# Crystals with the cubic perovskite structure that contain fluorine: lattice parameter a and density from calculation

Using VASP at the LDA level, the lattice parameter a and density were worked out for 12 crystals with the cubic perovskite structure that contain fluorine, as the table shows. LDA usually gives volumes slightly smaller than measured ones, and so densities slightly too high.

| crystal | a (Å) | density (g/cm³) |
|---|---|---|
| KMnF3 | 4.0979 | 3.645 |
| TlCoF3 | 4.0170 | 8.208 |
| CsAuF3 | 4.3904 | 7.589 |
| KCrF3 | 4.0443 | 3.717 |
| KCaF3 | 4.3278 | 2.790 |
| KZnF3 | 3.9779 | 4.259 |
| KMgF3 | 3.8923 | 3.391 |
| NaMgF3 | 3.8111 | 3.129 |
| KAuF3 | 4.3299 | 5.993 |
| TlNiF3 | 3.9812 | 8.423 |
| CsCaF3 | 4.4129 | 4.443 |
| BaLiF3 | 3.9018 | 5.626 |

Across these crystals, the density and the lattice parameter a appeared to vary independently. Among these crystals, CsCaF3 had the largest lattice parameter a, at 4.4129 Å, and NaMgF3 the smallest, at 3.8111 Å.